## Lattice parameter a and density of crystals with the cubic Laves structure that contain iridium

The table below lists the lattice parameter a and density of 6 crystals with the cubic Laves structure that contain iridium, as calculated with r2SCAN in the unnamed code. While the other quantities are calculated, the mean atomic mass is fixed by the chemical formula.

| crystal | a (Å) | mean atomic mass (u) | density (g/cm³) |
|---|---|---|---|
| ScIr2 | 7.3589 | 143.1 | 14.31 |
| LaIr2 | 7.7016 | 174.5 | 15.22 |
| CaIr2 | 7.5268 | 141.5 | 13.22 |
| YIr2 | 7.5389 | 157.8 | 14.68 |
| Ir2W | 7.1676 | 189.4 | 20.50 |
| SrIr2 | 7.6967 | 157.4 | 13.75 |

The largest lattice parameter a in the table belongs to LaIr2 (7.7016 Å), the smallest to Ir2W (7.1676 Å). No consistent relation between the density and the lattice parameter a can be seen in these data. The lattice parameter a increases monotonically through the series ScIr2 7.3589 Å, YIr2 7.5389 Å, LaIr2 7.7016 Å, in which one element descends its group.